## Density and volume per atom for a set of crystals that contain tin

The density and volume per atom listed here for 11 crystals that contain tin are calculated values. We obtained them with LDA in CP2K. Unlike the other columns, the mean atomic mass does not come from the calculations but from the formula of each crystal.

| crystal | mean atomic mass (u) | density (g/cm³) | volume per atom (Å³) |
|---|---|---|---|
| GeSn2Se4 (C2/m) | 89 | 6.00 | 24.75 |
| GeSn (R-3m) | 96 | 5.83 | 27.24 |
| SnC (P6_3mc) | 65 | 7.13 | 15.22 |
| SnSbCl (P3m1) | 92 | 5.39 | 28.33 |
| CdSnI4 (C2/m) | 123 | 5.63 | 36.29 |
| CaCdSnO3 (P4mm) | 53 | 5.71 | 15.47 |
| KSnAs (P6_3mc) | 78 | 4.38 | 29.40 |
| Cd2Sn2TeSe2S (Pmm2) | 97 | 6.67 | 24.28 |
| Cd2SnPb2Te5 (R3m) | 140 | 7.87 | 29.47 |
| Si2Ge9Sn (Cm) | 69 | 5.16 | 22.21 |
| Sn3N4 (P6_3/m) | 59 | 6.16 | 15.87 |

Across the table, a larger volume per atom tends to go with a higher mean atomic mass. KSnAs and Cd2Sn2TeSe2S go against this tendency. KSnAs has the larger volume per atom of the two (29.40 Å³ against 24.28 Å³), yet its mean atomic mass (78 u) is lower than that of Cd2Sn2TeSe2S (97 u). Compare KSnAs and Cd2SnPb2Te5. Their volumes per atom, 29.40 Å³ and 29.47 Å³, are close, while their mean atomic masses are not: 78 u for KSnAs, 140 u for Cd2SnPb2Te5.